# The defect formation energy and density of states near the Fermi level of point defects in crystals that contain nitrogen

The table lists the defect formation energy and density of states near the Fermi level of 9 point defects in crystals that contain nitrogen. The values were calculated with PBE in Quantum ESPRESSO 7.5.

| crystal | crystal structure | defect | defect formation energy (eV) | DOS within 0.4 eV of the Fermi level (states/eV per atom) |
|---|---|---|---|---|
| ZrHf2C2N | P3m1 | Zr vacancy, +2.4% biaxial strain in the (0001) plane, cell of 23 atoms | 6.53 | 0.240 |
| NbCrN | P4/nmm | Cr vacancy, cell of 23 atoms | 2.75 | 0.494 |
| Hf3NbN4 | Pm-3m | N vacancy (next to 4 Hf and 2 Nb), cell of 31 atoms | 2.13 | 0.351 |
| ZrHf3C3N | Pmmm | C vacancy (next to 4 Hf and 2 Zr), cell of 31 atoms | 1.32 | 0.193 |
| NbN | NiAs type | H interstitial, cell of 37 atoms | 1.22 | 0.182 |
| TaMo7N8 | P3m1 | Mo vacancy (site 3 of 3), cell of 31 atoms | 0.89 | 0.454 |
| TaW3N4 | Amm2 | N vacancy (next to 1 Ta and 5 W), cell of 23 atoms | 0.31 | 0.355 |
| Ta2NbN3 | P-6 | Nb-on-Ta antisite (3-fold site), cell of 36 atoms | 0.01 | 0.123 |
| WMoN2 | P-6m2 | W vacancy, +1% biaxial strain in the (0001) plane, cell of 35 atoms | -1.74 | 0.481 |

The density of states near the Fermi level does not follow the defect formation energy in any clear way here. Among these crystals, the density of states near the Fermi level is highest for the Cr vacancy in NbCrN and lowest for the Nb-on-Ta antisite in Ta2NbN3. The values are 0.494 states/eV per atom and 0.123 states/eV per atom.

The defects are neutral. Their energies are for atoms exchanged with the pure elements.